I ran r2SCAN calculations in VASP 6.6.1 for 9 crystals that contain niobium, and the table gives the resulting density and bulk modulus.

| crystal | density (g/cm³) | bulk modulus (GPa) |
|---|---|---|
| BaNbPO2 (P4/mmm) | 5.6 | 132.86 |
| NbAs2 (C2/m) | 7.4 | 135.02 |
| BaCaNb2O6 (Fm-3m) | 5.7 | 189.00 |
| BaNb2PbO6 (Fm-3m) | 7.7 | 189.77 |
| NbP (I4_1md) | 6.4 | 194.45 |
| Nb4Co4SiGe3 (P-43m) | 7.9 | 199.40 |
| LaNbO3 (cubic perovskite) | 7.0 | 199.60 |
| Nb2Co2SiGe (P-4m2) | 7.5 | 202.61 |
| NbPtSi (Pnma) | 11.5 | 231.33 |

NbPtSi had the highest bulk modulus in the table (231.33 GPa), and BaNbPO2 had the lowest bulk modulus (132.86 GPa). There was a general tendency for a higher bulk modulus to go with a higher density. This did not hold for LaNbO3 compared with BaNb2PbO6. With a higher bulk modulus of 199.60 GPa against 189.77 GPa, LaNbO3 still had a lower density, 7.0 g/cm³ against 7.7 g/cm³. Another exception was NbP. Its bulk modulus of 194.45 GPa was higher than the 135.02 GPa of NbAs2, but its density, 6.4 g/cm³, was lower than the 7.4 g/cm³ of NbAs2. I split the table into the 3 crystals that contain silicon and the remainder. The mean bulk modulus was 211.11 GPa for the first group and 173.45 GPa for the second.